### Crystals of three elements: extinction coefficient at 193 nm, median optical transition energy and onset of strong absorption

For 10 crystals of three elements, extinction coefficient at 193 nm, median optical transition energy and onset of strong absorption were calculated with r2SCAN (shifted to the DD-RSH-CAM gap) using VASP 6.6.1. The results are tabulated below.

| crystal | structure | extinction coefficient at 193 nm | median optical transition energy (eV) | onset of absorption above 10 per μm (eV) |
|---|---|---|---|---|
| Ge2PN3 | P2_1 | 1.8 | 5.831 | 2.74 |
| Sc3Ga5N8 | I-4m2 | 1.7 | 7.714 | 4.71 |
| Si2PN3 | P2_1 | 1.3 | 7.803 | 3.95 |
| Li3BiO4 | I-43m | 0.9 | 10.520 | 4.39 |
| Zr3HfO8 | I-42m | 0.0 | 11.107 | 7.00 |
| ZnSiN2 | Pna2_1 | 0.1 | 11.406 | 6.76 |
| Li3NbO4 | I-43m | 0.0 | 11.938 | 7.45 |
| Si5SnN8 | Pm | 0.1 | 12.073 | 6.49 |
| Li3TaO4 | I-43m | 0.0 | 12.776 | 8.07 |
| Ca2GeO4 | I4/mmm | 0.0 | 12.969 | 7.76 |

Where the extinction coefficient at 193 nm is higher, the onset of strong absorption is mostly lower. Sc3Ga5N8 departs from this. Its extinction coefficient at 193 nm is higher than that of Si2PN3 (1.7 against 1.3), yet its onset of strong absorption is higher (4.71 eV against 3.95 eV). The 5 crystals that contain oxygen have a mean extinction coefficient at 193 nm of 0.2, the others one of 1.0.